Crystals that contain aluminium: density and volume per atom

Values of density and volume per atom for 10 crystals that contain aluminium. They were calculated in UPET with PET-OMAD-S. The mean atomic mass is not a calculated result. It follows from the formula.

```
crystal	density (g/cm³)	volume per atom (Å³)	mean atomic mass (u)
Al7Tl (R-3m)	4.493	18.17	49.16
TaVAl2O8 (P2)	5.952	9.62	34.49
Sc3AlGa2N6 (C2/m)	5.282	10.09	32.11
TaAlO4 (C2/m)	6.382	11.79	45.32
Al2BAsN4 (Cm)	4.304	9.44	24.47
AlGaS3 (Cm)	3.413	18.77	38.58
Al8Sn3C3 (C2/m)	4.120	17.51	43.43
AlIn2SbP2 (Imm2)	4.617	26.39	73.39
Al3Ga2Sb3As2 (Cm)	4.636	26.34	73.55
Al4Sb3P (Amm2)	3.919	26.70	63.02
```

There is a tendency here. Crystals with a higher mean atomic mass usually have a larger volume per atom. Compare TaAlO4 with AlGaS3. TaAlO4 has the higher mean atomic mass (45.32 u against 38.58 u), but its volume per atom is smaller (11.79 Å³ against 18.77 Å³). Al4Sb3P has the largest volume per atom in the table, 26.70 Å³. Al2BAsN4 has the smallest volume per atom, 9.44 Å³.